**Crystals that contain nitrogen: calculated bulk modulus, elastic constant C44 and Fermi velocity**

In this example we computed the bulk modulus, elastic constant C44 and Fermi velocity of 10 crystals that contain nitrogen. Every calculation used PBEsol and was run in the unnamed code.

\begin{tabular}{lrrr}
\hline
crystal & bulk modulus (GPa) & C44 (GPa) & mean Fermi velocity (×10⁵ m/s) \\
\hline
InBAsN (R3m) & 121.02 & 44.36 & 9.9 \\
TaAlCN (P3m1) & 199.96 & 53.01 & 2.6 \\
HfRuN (P3m1) & 221.16 & 58.40 & 3.7 \\
TiNbN2 (R3m) & 228.17 & 68.51 & 4.2 \\
Ti2BrN (P-6m2) & 147.09 & 78.90 & 3.0 \\
ZrNbN2 (P4/mmm) & 298.44 & 114.49 & 8.5 \\
VCrCN (P4/mmm) & 294.74 & 136.91 & 2.9 \\
ZrVN2 (P-3m1) & 267.01 & 177.48 & 3.1 \\
VWN2 (P-6m2) & 375.52 & 205.63 & 4.5 \\
WMoN2 (P-3m1) & 396.79 & 301.47 & 7.4 \\
\hline
\end{tabular}

Next we compared the elastic constant C44 with the bulk modulus. Crystals with a higher elastic constant C44 mostly had a higher bulk modulus as well, though not in every case. Not all crystals followed this. Compared with HfRuN, Ti2BrN had a higher elastic constant C44, 78.90 GPa against 58.40 GPa, and still a lower bulk modulus, 147.09 GPa against 221.16 GPa.